## Crystals with the antifluorite structure: Fermi velocity and elastic constant C11

Calculations with LDA in CP2K gave the Fermi velocity and elastic constant C11 of 6 crystals with the antifluorite structure, which are collected in the table.

```
crystal  mean Fermi velocity (×10⁵ m/s)  C11 (GPa)
Cu2C                              7.039        392
Al2Co                             5.800        214
Al2Ni                             9.112        212
Zn2Ge                            10.694         89
Cd2Ge                             9.805         76
Hg2Sn                            11.157         48
```

In general, the Fermi velocity is lower where the elastic constant C11 is higher. Compared with Al2Co, Cu2C has a higher elastic constant C11, 392 GPa against 214 GPa. Its Fermi velocity, however, is higher: 7.039 ×10⁵ m/s against 5.800 ×10⁵ m/s. The Fermi velocity ranges from 5.800 ×10⁵ m/s for Al2Co to 11.157 ×10⁵ m/s for Hg2Sn.